The table lists surface energy, mean nearest-neighbour distance and density of states near the Fermi level for 11 films with (110) faces, calculated with r2SCAN in VASP.

| crystal | crystal structure | film | surface energy (J/m²) | mean nearest-neighbour distance (Å) | DOS within 0.2 eV of the Fermi level (states/eV per atom) |
|---|---|---|---|---|---|
| Th(110) | fcc | 10.5 Å | 1.36 | 3.4852 | 1.72 |
| SrCd(110) | CsCl type | 8.4 Å | 0.59 | 3.4293 | 0.92 |
| YHg(110) | CsCl type | 13.0 Å | 1.00 | 3.1689 | 0.76 |
| LaSe(110) | rock salt | 8.5 Å | 0.97 | 2.9861 | 0.60 |
| ZrAg(110) | P4/nmm | 9.7 Å | 1.60 | 2.8604 | 0.71 |
| GaFe(110) | CsCl type | 8.1 Å | 0.65 | 2.6038 | 0.55 |
| TiNbCu2(110) | P4mm | 6.6 Å | 2.10 | 2.5436 | 0.93 |
| Li2InNi(110) | F-43m | 4.3 Å | 0.84 | 2.5410 | 0.44 |
| NbAlNi2(110) | Heusler | 6.3 Å | 2.13 | 2.4937 | 0.88 |
| ZrTiNbN3(110) | I4mm | 4.4 Å | 1.39 | 2.1141 | 0.53 |
| Si3C(110) | Imm2 | 16.1 Å | 1.55 | 1.8951 | 0.16 |

Of all entries, Th(110) shows the largest mean nearest-neighbour distance (3.4852 Å) and Si3C(110) the smallest (1.8951 Å). A higher density of states near the Fermi level generally goes with a larger mean nearest-neighbour distance, though not in every case.

An exception: TiNbCu2(110) has a higher density of states near the Fermi level than YHg(110) (0.93 states/eV per atom, 0.76 states/eV per atom), while its mean nearest-neighbour distance of 2.5436 Å is smaller than the 3.1689 Å of YHg(110). Similar density of states near the Fermi level does not mean similar mean nearest-neighbour distance. SrCd(110): 0.92 states/eV per atom, 3.4293 Å. TiNbCu2(110): 0.93 states/eV per atom, 2.5436 Å.